Distance to the site's neighbours and change in volume per atom of point defects in crystals that contain silicon

The following table gives calculated values of distance to the site's neighbours and change in volume per atom for 14 point defects in crystals that contain silicon. All calculations used PBE and were run in CP2K 2026.2.

```
crystal   crystal structure                                                               defect  mean distance to neighbours (Å)  change in volume (%)
Si2C                  P-3m1                                           Sn-doped, cell of 24 atoms                            2.974                19.386
NiSi2              fluorite                                                               25% Zn                            2.508                 7.733
SiGe            zinc blende                                                             12.5% Bi                            2.721                 6.495
CoSi2              fluorite                                                               25% Pd                            2.465                 6.292
Si3Ge5C2                 Cm                                                               20% Sb                            2.665                 5.152
Si3Pb                   R3m                                                             16.7% As                            2.685                 3.400
Pt2SiGe              P2_1/m                                                             12.5% Zn                            2.776                 1.431
SiGe5                  Imm2    In-doped, +1% biaxial strain in the (001) plane, cell of 30 atoms                            2.591                 0.919
Si                     R-3m  Ga-doped, −2.4% biaxial strain in the (111) plane, cell of 32 atoms                            2.370                 0.418
Si5Ge                  P3m1                                           As-doped, cell of 36 atoms                            2.443                -0.172
Si3Ge5                   Cm                                            P-doped, cell of 32 atoms                            2.422                -0.366
Si5SnC6                P3m1                                                              5.56% N                            1.949                -0.521
Si13Ge3                  Cm                                                              3.85% P                            2.369                -0.709
HfPtSi         half-Heusler                                                               25% Co                            2.515                -3.520
```

Reading down the distance to the site's neighbours column, the largest value is that of Sn-doped Si2C, 2.974 Å, and the smallest value is that of Si5SnC6 with 5.56% N, 1.949 Å. A larger change in volume per atom mostly goes with a larger distance to the site's neighbours in this table. Compare NiSi2 with 25% Zn and Pt2SiGe with 12.5% Zn: the change in volume per atom is 7.733 % for NiSi2 with 25% Zn and 1.431 % for Pt2SiGe with 12.5% Zn, so NiSi2 with 25% Zn has the larger change in volume per atom. Its distance to the site's neighbours, however, is smaller: 2.508 Å against 2.776 Å. The tendency fails for Ga-doped Si and HfPtSi with 25% Co too. Although the change in volume per atom of Ga-doped Si, 0.418 %, is larger than that of HfPtSi with 25% Co, -3.520 %, the distance to the site's neighbours of Ga-doped Si, 2.370 Å, is smaller than that of HfPtSi with 25% Co, 2.515 Å.